This table holds calculated density and mean nearest-neighbour distance for 12 crystals that contain strontium. The method was PBE, run in VASP. The mean atomic mass is not a calculated result. It follows from the formula.

```
crystal	mean atomic mass (u)	density (g/cm³)	mean nearest-neighbour distance (Å)
SrPd3Pt2 (Cmmm)	132.84	11.616	2.78
Sr2LaIrO6 (R-3)	60.24	6.587	2.14
SrSn3 (Cu3Au type)	110.94	6.341	3.45
Sr2HfTiO6 (P4/mcc)	49.76	6.314	2.13
Sr2VGaO6 (P4/mmm)	39.19	5.465	2.06
Sr2TlAsI2 (P-6m2)	118.06	5.022	3.35
Cs5Sr2Bi3 (I4/mmm)	146.67	4.599	3.83
Sr7CaIn2Bi2 (Fmm2)	108.42	4.441	3.40
Sr3CaSe4 (Cmmm)	77.35	4.269	3.08
Ba3SrCl4O2 (Cm)	67.34	3.821	2.71
Sr3YSi8 (R32)	48.04	3.500	2.65
SrH2 (Pnma)	29.88	3.319	2.48
```

For Cs5Sr2Bi3, the mean nearest-neighbour distance is 3.83 Å. No other crystal here reaches that. At the other end stands Sr2VGaO6, with 2.06 Å. Where the mean nearest-neighbour distance is larger, the mean atomic mass is mostly higher too. Check Sr7CaIn2Bi2 and SrPd3Pt2 for yourself. Sr7CaIn2Bi2 has the larger mean nearest-neighbour distance (3.40 Å, against 2.78 Å for SrPd3Pt2), yet its mean atomic mass (108.42 u) is lower than that of SrPd3Pt2 (132.84 u).